Films that contain gallium: calculated electron affinity, ionisation energy and minimum direct gap

Below are the calculated electron affinity, ionisation energy and minimum direct gap of 19 films that contain gallium. All values come from LDA calculations in GPAW 26.7.0. The crystal structures were relaxed beforehand with PBEsol.

```
crystal            crystal structure                     film  electron affinity (eV)  ionisation energy (eV)  minimum direct gap (eV)
CsGaSe3(010)                  P2_1/c                   12.8 Å                     2.8                    4.53                      1.8
GaIn2Sb3(100)                  I-4m2                    9.0 Å                     4.1                    4.57                      0.5
Ga2BiSb(110)                       –   9 Å, Sb at the surface                     4.4                    4.63                      0.3
Al2GaSb3(010)                   Imm2                   13.0 Å                     4.2                    4.75                      1.1
AlGaInAs3(10-10)                   –   7 Å, As at the surface                     4.1                    5.04                      0.9
Ga2InN3(110)                       –  10 Å, In at the surface                     4.9                    5.07                      0.2
GaBSb2(11-20)                    R3m                    4.0 Å                     4.1                    5.07                      1.1
AlGaSbP(11-20)                   R3m                    8.3 Å                     4.2                    5.09                      1.2
GaInSbP(11-20)                   R3m                    6.4 Å                     4.9                    5.10                      0.5
GaCuSe2(110)                   I-42d                    7.9 Å                     4.1                    5.17                      1.1
Al2GaSbAs2(11-20)               P3m1                    8.3 Å                     4.4                    5.21                      1.2
Ga2SbAs(11-20)                   R3m                    4.2 Å                     4.1                    5.23                      1.4
Al2GaAs2P(11-20)                P3m1                    7.9 Å                     4.5                    5.55                      1.3
Ga2AsP(11-20)                    R3m                    3.9 Å                     4.0                    5.60                      1.8
AlGa2P3(100)                    Imm2                    7.7 Å                     4.5                    5.68                      1.4
AgGaS2(110)                    I-42d                    4.0 Å                     4.1                    6.50                      2.6
LiGaO2(001)                 P4_12_12                    9.6 Å                     4.0                    6.66                      2.6
ZnGa2S3O(101)                      –    9 Å, O at the surface                     4.5                    6.77                      2.2
GaInO3(100)                     C2/m                   19.1 Å                     5.3                    7.02                      1.7
```

- Crystals that contain oxygen, 3 in this table, reach a mean minimum direct gap of 2.2 eV. The remaining crystals have a mean of 1.1 eV.
- The minimum direct gap and the ionisation energy tend to rise together: a larger minimum direct gap usually comes with a higher ionisation energy.
- CsGaSe3(010) and GaCuSe2(110) run against this tendency. The minimum direct gap is 1.8 eV for CsGaSe3(010) and 1.1 eV for GaCuSe2(110), but the ionisation energy of CsGaSe3(010), 4.53 eV, is lower than that of GaCuSe2(110), 5.17 eV.